For 7 films with (100) faces I computed the electron affinity, band gap and ionisation energy with LDA. The calculations were carried out in PySCF 2.15.1, and the table summarizes the results. Before these calculations, I had relaxed all structures with PBE.

```
crystal,crystal structure,film,electron affinity (eV),band gap (eV),ionisation energy (eV)
Al2SeS(100),Pmn2_1,5.6 Å,4.5,0.53,5.0
Sn2SeS(100),Pmn2_1,4.1 Å,4.4,0.80,5.2
CsPbBr3(100),I4/mcm,12.5 Å,4.1,2.20,6.3
Si2GeN4(100),P2_1/m,13.5 Å,6.4,1.00,7.4
Cs2SnCl6(100),Fm-3m,11.4 Å,5.0,2.39,7.4
GeSnO4(100),Cmmm,9.8 Å,7.8,0.33,8.2
SnO2(100),rutile,12.1 Å,7.4,1.07,8.5
```

I observe a general tendency for the electron affinity to be larger in crystals whose ionisation energy is higher, with some exceptions. An exception is CsPbBr3(100): its ionisation energy of 6.3 eV is higher than that of Al2SeS(100) (5.0 eV), but its electron affinity is smaller, 4.1 eV compared with 4.5 eV. The electron affinity ranges from 4.1 eV for CsPbBr3(100) to 7.8 eV for GeSnO4(100).